**The change in volume per atom and distance to the site's neighbours of point defects in crystals that contain gold**

What follows is a set of 16 point defects in crystals that contain gold, with the change in volume per atom and distance to the site's neighbours of each worked out by calculation with PET-OMat-S in UPET.

| crystal | crystal structure | defect | change in volume (%) | mean distance to neighbours (Å) |
|---|---|---|---|---|
| LiAu3 | Cu3Au type | 12.5% Pd | 0.467 | 2.89 |
| Mg2ZnAuSn2 | R3m | Pb-doped, cell of 24 atoms | 3.823 | 2.91 |
| AuSb2 | Pa-3 | As-doped, cell of 24 atoms | -1.136 | 2.70 |
| Hf2Au | I4/mmm | 25% Nb | -2.756 | 3.06 |
| Au5Sn | R32 | Cd-doped, cell of 24 atoms | -0.765 | 2.97 |
| Sc2Au2GeSn | P-4m2 | 25% Pb | 7.935 | 3.11 |
| Be4CdAu3 | R3 | 6.25% Zn | 1.902 | 2.86 |
| In7Au4Bi | Amm2 | 14.3% Sn | 0.629 | 2.95 |
| TiAu2 | I4/mmm | 20% Zr, −0.8% biaxial strain in the (001) plane | 1.652 | 2.87 |
| AuBr | Fddd | 6.25% S, +2% biaxial strain in the (110) plane | -1.607 | 2.24 |
| Li2AuP | P6_3/mmc | Cd-doped, cell of 32 atoms | 1.846 | 2.89 |
| LuInAu2 | Heusler | Mg-doped, cell of 32 atoms | -0.284 | 2.87 |
| YAuSn | P6_3mc | 8.33% Cd | 0.577 | 3.01 |
| Tl2Au | I4/mcm | 6.25% Pb | -0.409 | 3.57 |
| AuSn | NiAs type | Al-doped, cell of 32 atoms | -1.376 | 2.74 |
| In2CoAu2 | P3m1 | Ga-doped, cell of 30 atoms | -0.069 | 2.87 |

There is no obvious pattern linking the distance to the site's neighbours to the change in volume per atom in this set. A similar distance to the site's neighbours need not mean a similar change in volume per atom. Hf2Au with 25% Nb and Sc2Au2GeSn with 25% Pb are all but level on distance to the site's neighbours, at 3.06 Å and 3.11 Å, but their change in volume per atom comes to -2.756 % and 7.935 % respectively.